The table below has 12 films with (11-20) faces in it. The columns are ionisation energy, electron affinity and band gap. None of it is measured. It all comes from PBEsol runs in SIESTA 5.4.2. One thing to know: the crystal structures came from an earlier relaxation with PBE.

| crystal | crystal structure | film | ionisation energy (eV) | electron affinity (eV) | band gap (eV) |
|---|---|---|---|---|---|
| YAl2InN4(11-20) | P3m1 | 8.5 Å | 4.3 | 2.93 | 1.4 |
| AlGaAsN(11-20) | R3m | 5.3 Å | 4.8 | 4.30 | 0.5 |
| Ga3SbAsP(11-20) | P3m1 | 6.2 Å | 4.9 | 4.62 | 0.3 |
| AgInTe2(11-20) | R3m | 9.3 Å | 5.0 | 4.43 | 0.6 |
| ZnSiN2(11-20) | P3m1 | 10.7 Å | 5.0 | 4.06 | 1.0 |
| GaInSbAs(11-20) | P3m1 | 4.4 Å | 5.2 | 3.55 | 1.6 |
| GaInAsP(11-20) | R3m | 4.1 Å | 5.3 | 3.49 | 1.8 |
| GaAlAs2(11-20) | P3m1 | 8.1 Å | 5.3 | 3.72 | 1.6 |
| Al5As4P(11-20) | R3m | 8.0 Å | 5.3 | 4.18 | 1.2 |
| ZnAlInO4(11-20) | R3m | 4.9 Å | 5.7 | 4.42 | 1.2 |
| MgZrO3(11-20) | R3c | 10.7 Å | 6.4 | 2.64 | 3.8 |
| Li2TaNbO6(11-20) | R-3 | 7.8 Å | 6.8 | 4.20 | 2.6 |

Which crystal has the highest ionisation energy? That's Li2TaNbO6(11-20), at 6.8 eV. The lowest belongs to YAl2InN4(11-20), at 4.3 eV. Now compare the ionisation energy with the band gap. A higher ionisation energy mostly comes with a larger band gap. Here's an exception. The ionisation energy of AgInTe2(11-20), 5.0 eV, is higher than the 4.3 eV of YAl2InN4(11-20). Even so, the band gap of AgInTe2(11-20) is smaller: 0.6 eV, where YAl2InN4(11-20) has 1.4 eV. Mean ionisation energy: 6.3 eV for the 3 crystals that contain oxygen, 5.0 eV for the others.